Here we compare 16 nitrogen vacancies in terms of their density of states near the Fermi level and defect formation energy. The values were computed with r2SCAN, using VASP.

```
crystal	crystal structure	defect	DOS within 0.4 eV of the Fermi level (states/eV per atom)	defect formation energy (eV)
In8As5N3	I-4m2	N vacancy (site 1 of 2), cell of 31 atoms	0.2	0.6
V6WN7	R-3	N vacancy (next to 6 V), cell of 27 atoms	0.4	0.9
MgRuN2	R3m	N vacancy (next to 1 Mg and 3 Ru), cell of 27 atoms	0.4	0.7
Ga2In2AsN3	R3m	N vacancy (next to 1 Ga), cell of 31 atoms	0.1	1.8
Ti6CN5	C2/m	N vacancy (site 3 of 3), cell of 23 atoms	0.4	3.2
Ba3N	P6_3/mcm	N vacancy, cell of 23 atoms	1.0	0.6
ZrTi4N5	C2/m	N vacancy (next to 6 Ti), cell of 29 atoms	0.4	3.2
Ta2N	P-31m	N vacancy (site 1 of 2), cell of 26 atoms	0.4	3.5
Zr2CN	P4/mmm	N vacancy, cell of 31 atoms	0.2	4.0
HfTiN2	P4/mmm	N vacancy (next to 4 Hf and 2 Ti), cell of 31 atoms	0.4	3.9
Hf2Ti2C3N	R-3m	N vacancy, cell of 31 atoms	0.2	3.0
WMoN2	Pmc2_1	N vacancy (next to 2 Mo and 4 W), cell of 31 atoms	0.4	2.1
Zr2TaNb5N5	Pmm2	N vacancy (site 4 of 5), cell of 25 atoms	0.6	3.1
Zr3InN2	P6_3/mmc	N vacancy, cell of 35 atoms	0.5	3.9
Ga6PN5	P3m1	N vacancy (site 1 of 5), cell of 35 atoms	0.1	4.2
ZrHf3N4	Pm-3m	N vacancy (next to 6 Hf), cell of 31 atoms	0.3	3.6
```

In this table, the defect formation energy and the density of states near the Fermi level show no clear relation to each other. The 5 crystals that contain zirconium have a mean defect formation energy of 3.6 eV, the others one of 2.2 eV.

The defects are neutral, and their energies refer to atoms exchanged with the pure elements.